Substitution energy, maximum gap near the Fermi level and change in volume per atom across point defects in crystals that contain silicon

Below you'll find 12 point defects in crystals that contain silicon with their substitution energy, maximum gap near the Fermi level and change in volume per atom. These are calculated values. The method was PBEsol, run in the unnamed plane-wave code.

| crystal | crystal structure | defect | substitution energy (eV) | max. gap near the Fermi level (eV) | change in volume (%) |
|---|---|---|---|---|---|
| ThSiO4 | I4_1/amd | Y-doped, cell of 48 atoms | 3.35 | 5.0 | -0.945 |
| Si2GeN4 | Pm | Ce-doped, cell of 42 atoms | 1.94 | 1.5 | 3.949 |
| SiGe3O8 | C2/m | Sb-doped, cell of 48 atoms | 5.88 | 1.6 | 4.247 |
| SrSiO3 | C2/c | H-doped, cell of 30 atoms | 6.78 | 4.7 | 1.849 |
| SiO2 | P4_2/mnm | C-doped, cell of 48 atoms | 8.64 | 2.8 | 1.277 |
| Mg2Si2AsP3 | C2 | Sb-doped, cell of 64 atoms | 0.78 | 1.1 | 0.731 |
| Si13Sn | R3 | Co-doped, cell of 28 atoms | 1.47 | 0.2 | -1.705 |
| Si3GeO8 | C2 | Al-doped, cell of 48 atoms | 2.76 | 4.6 | 2.103 |
| Cd2Si2As3P | C2 | Se-doped, cell of 32 atoms | 0.60 | 0.7 | 1.743 |
| Si3Ge | P2/m | B-doped, cell of 32 atoms | 0.73 | 0.3 | -2.844 |
| Si9Sn | R3m | As-doped, cell of 40 atoms | -0.27 | 0.2 | -1.324 |
| ZnSiN2 | Pna2_1 | Cu-doped, cell of 32 atoms | 2.27 | 2.6 | -0.179 |

The substitution energy of C-doped SiO2 is the highest here, 8.64 eV. The substitution energy of As-doped Si9Sn is the lowest, -0.27 eV. Crystals with a larger maximum gap near the Fermi level mostly have a higher substitution energy as well. It is a tendency, not a strict rule. Y-doped ThSiO4 is one case that doesn't fit. Its maximum gap near the Fermi level of 5.0 eV is larger than the 2.8 eV of C-doped SiO2. Its substitution energy of 3.35 eV is lower than the 8.64 eV of C-doped SiO2. Each defect is neutral. Its energy is for atoms exchanged with the pure elements.